**Notes on crystals that contain gallium: maximum zone-centre phonon frequency without LO shift and transverse speed of sound**

Below you find the maximum zone-centre phonon frequency without LO shift and transverse speed of sound for 9 crystals that contain gallium. The numbers are calculated values. We used MACE-MPA-0 in MACE.

<table>
<tr><th>crystal</th><th>max. phonon at Γ, no LO shift (cm⁻¹)</th><th>transverse speed of sound (km/s)</th></tr>
<tr><td>Ca4AlGa3Si4H4 (P3m1)</td><td>1206.2</td><td>3.5</td></tr>
<tr><td>AlGa2In2P5 (R3m)</td><td>420.9</td><td>3.0</td></tr>
<tr><td>Y2GaInN4 (P2/m)</td><td>543.4</td><td>2.9</td></tr>
<tr><td>Mn2AlGa2 (Cmmm)</td><td>289.1</td><td>2.4</td></tr>
<tr><td>Al2Ga3Sb2As3 (R3m)</td><td>336.9</td><td>2.4</td></tr>
<tr><td>GaInCdS4 (P222)</td><td>308.4</td><td>2.1</td></tr>
<tr><td>Sc2GaAuGe2 (Pmm2)</td><td>226.9</td><td>2.0</td></tr>
<tr><td>GaIn2Te3 (C2/m)</td><td>111.8</td><td>1.6</td></tr>
<tr><td>Ga2Ge (I4/mcm)</td><td>143.6</td><td>1.1</td></tr>
</table>

The transverse speed of sound spans a range from 1.1 km/s for Ga2Ge to 3.5 km/s for Ca4AlGa3Si4H4. Crystals with a higher maximum zone-centre phonon frequency without LO shift tend to have a higher transverse speed of sound as well. Compare Y2GaInN4 with AlGa2In2P5. The maximum zone-centre phonon frequency without LO shift is 543.4 cm⁻¹ for Y2GaInN4 and 420.9 cm⁻¹ for AlGa2In2P5. By the tendency, you would expect the opposite of what we find: the transverse speed of sound of Y2GaInN4 is lower, 2.9 km/s against 3.0 km/s. Among the crystals that contain aluminium, 4 in all, the mean transverse speed of sound is 2.8 km/s. Among the others it is 1.9 km/s.